### Log entry: Young's modulus and Drude plasma energy of crystals of space group P4mm that contain ruthenium

This entry collects 10 crystals of space group P4mm that contain ruthenium. For each one I list the Young's modulus and Drude plasma energy, calculated in the unnamed code at the PBEsol level.

```
crystal    Young's modulus (GPa)  Drude plasma energy (eV)
ZrTaNbRu3                  193.5                       4.8
CuRuMo2                    175.2                       4.0
TaAlCoRu                   251.5                       3.7
AlRhRuMo                   327.3                       5.9
TaAl3Ru2                   276.6                       2.9
TaAlRhRu                   251.5                       5.0
PtRhRu2                    456.2                       8.2
NbAlRhRu                   245.3                       4.9
TaCuRhRu                   262.6                       3.9
TiTaRhRu                   234.6                       5.3
```

The Drude plasma energy runs from 2.9 eV for TaAl3Ru2 up to 8.2 eV for PtRhRu2. The Young's modulus does not follow the Drude plasma energy in any obvious way here. The 6 crystals that contain rhodium have a mean Drude plasma energy of 5.5 eV, the others one of 3.9 eV.